The following table gives calculated values for the mean nearest-neighbour distance and maximum zone-centre phonon frequency without LO shift of 9 crystals of four elements. The calculations were carried out in UPET with PET-OMat-S.

| crystal | mean nearest-neighbour distance (Å) | max. phonon at Γ, no LO shift (cm⁻¹) |
|---|---|---|
| AgAu4PdSn2 (R3m) | 2.862 | 127 |
| Pt3RuSiGe3 (Pm) | 2.475 | 361 |
| Zn2SnAsP (P4mm) | 2.593 | 217 |
| CaZn3SeS3 (P3m1) | 2.406 | 349 |
| ScSbTe2Se (Imm2) | 2.895 | 218 |
| Al3CoPtRu (P4mm) | 2.550 | 380 |
| SrSiGe2S5 (Cm) | 2.383 | 400 |
| Ca2ScSbO6 (P4/mmm) | 2.118 | 779 |
| La2AlFeO6 (R-3) | 2.032 | 600 |

Among these crystals, the mean nearest-neighbour distance is largest for ScSbTe2Se and smallest for La2AlFeO6, with values of 2.895 Å and 2.032 Å respectively. There is a general tendency for the maximum zone-centre phonon frequency without LO shift to be lower where the mean nearest-neighbour distance is larger. The tendency does not hold for every pair. Compare Al3CoPtRu and CaZn3SeS3: Al3CoPtRu has the larger mean nearest-neighbour distance (2.550 Å against 2.406 Å), while its maximum zone-centre phonon frequency without LO shift is higher (380 cm⁻¹ against 349 cm⁻¹).